### Crystals that contain zinc: minimum direct gaps

Below are the minimum direct gaps of 12 crystals that contain zinc. They were calculated with Quantum ESPRESSO, using PBE. Before these calculations, the structures had been relaxed with PBEsol. Mean atomic masses were taken from the formulas and did not come from the calculations.

```
crystal             mean atomic mass (u)  minimum direct gap (eV)
Zn3Cd2HgTe6 (P3m1)                 115.6                    0.420
Zn2TeSe (R3m)                       84.3                    0.603
ZnCd5Se6 (R3)                       91.8                    0.695
Zn3CdSe4 (P-43m)                    78.1                    1.076
ZnSiAs2 (I-42d)                     60.8                    1.134
Mg3Zn5O8 (P3m1)                     33.0                    1.221
ZnPbSe2 (P3m1)                     107.6                    1.389
CdZnS2 (P-4m2)                      60.5                    1.510
MgZnO2 (R3m)                        30.4                    1.527
ZnPtF6 (R-3m)                       46.8                    2.733
ZnSiO3 (R32)                        28.3                    3.703
Hf2ZnO5 (Cmcm)                      62.8                    4.128
```

A larger minimum direct gap generally went together with a lower mean atomic mass. Hf2ZnO5 was an exception when compared with Mg3Zn5O8. Its minimum direct gap was larger, 4.128 eV against 1.221 eV, and yet its mean atomic mass was higher, 62.8 u against 33.0 u.